### Calculated static permittivity, mean nearest-neighbour distance and Debye temperature, crystals that contain zinc

We calculate static permittivity, mean nearest-neighbour distance and Debye temperature for 14 crystals that contain zinc with PBEsol, running Quantum ESPRESSO, and list the results below. Calculations of this kind leave open whether every crystal here can be made. Some of them exist only on paper.

```json
[
  {"crystal": "ZnCO3", "structure": "R-3c", "static relative permittivity": 10.23, "mean nearest-neighbour distance (Å)": 1.4534, "elastic Debye temperature (K)": 554.3},
  {"crystal": "TiZnO3", "structure": "R-3", "static relative permittivity": 25.73, "mean nearest-neighbour distance (Å)": 1.8993, "elastic Debye temperature (K)": 516.8},
  {"crystal": "MgZnF4", "structure": "I4_1md", "static relative permittivity": 6.62, "mean nearest-neighbour distance (Å)": 2.0013, "elastic Debye temperature (K)": 479.2},
  {"crystal": "ZnMoN2", "structure": "P6_3/mmc", "static relative permittivity": 32.71, "mean nearest-neighbour distance (Å)": 2.1193, "elastic Debye temperature (K)": 586.3},
  {"crystal": "ZnBeS2", "structure": "P-4m2", "static relative permittivity": 8.28, "mean nearest-neighbour distance (Å)": 2.1696, "elastic Debye temperature (K)": 476.5},
  {"crystal": "Zn2BeSeS2", "structure": "P3m1", "static relative permittivity": 9.07, "mean nearest-neighbour distance (Å)": 2.2284, "elastic Debye temperature (K)": 368.7},
  {"crystal": "Zn3BeS4", "structure": "P3m1", "static relative permittivity": 8.49, "mean nearest-neighbour distance (Å)": 2.2334, "elastic Debye temperature (K)": 397.1},
  {"crystal": "Cs2MgZnF6", "structure": "Fm-3m", "static relative permittivity": 8.35, "mean nearest-neighbour distance (Å)": 2.2562, "elastic Debye temperature (K)": 355.7},
  {"crystal": "ZnBeTeSe", "structure": "P3m1", "static relative permittivity": 9.34, "mean nearest-neighbour distance (Å)": 2.3291, "elastic Debye temperature (K)": 299.1},
  {"crystal": "ZnAlInSe4", "structure": "I-4", "static relative permittivity": 10.58, "mean nearest-neighbour distance (Å)": 2.4449, "elastic Debye temperature (K)": 236.4},
  {"crystal": "MgZn3Se4", "structure": "I-42m", "static relative permittivity": 9.42, "mean nearest-neighbour distance (Å)": 2.4548, "elastic Debye temperature (K)": 259.9},
  {"crystal": "ZnBeTe2", "structure": "P3m1", "static relative permittivity": 9.72, "mean nearest-neighbour distance (Å)": 2.4859, "elastic Debye temperature (K)": 265.4},
  {"crystal": "MgZnAl4Se8", "structure": "F-43m", "static relative permittivity": 12.46, "mean nearest-neighbour distance (Å)": 2.5069, "elastic Debye temperature (K)": 311.8},
  {"crystal": "MgZnTe2", "structure": "P-4m2", "static relative permittivity": 9.64, "mean nearest-neighbour distance (Å)": 2.6791, "elastic Debye temperature (K)": 198.0}
]
```

For the Debye temperature, ZnMoN2 leads the table with 586.3 K, and MgZnTe2 comes last with 198.0 K. The mean nearest-neighbour distance and the Debye temperature tend to move in opposite directions: a larger mean nearest-neighbour distance usually comes with a lower Debye temperature. Not every pair follows the pattern. For MgZnAl4Se8 and ZnAlInSe4, the mean nearest-neighbour distances are 2.5069 Å and 2.4449 Å, so MgZnAl4Se8 has the larger mean nearest-neighbour distance, yet the Debye temperatures are 311.8 K and 236.4 K, and the Debye temperature of MgZnAl4Se8 is the higher one. One more counterexample comes from ZnMoN2 and TiZnO3. For mean nearest-neighbour distance, we get 2.1193 Å for ZnMoN2 and 1.8993 Å for TiZnO3. For Debye temperature, we get 586.3 K for ZnMoN2 and 516.8 K for TiZnO3. So ZnMoN2 has the larger mean nearest-neighbour distance but the higher Debye temperature. For the 3 entries that contain tellurium, the mean Debye temperature comes to 254.2 K. The other entries give 413.0 K.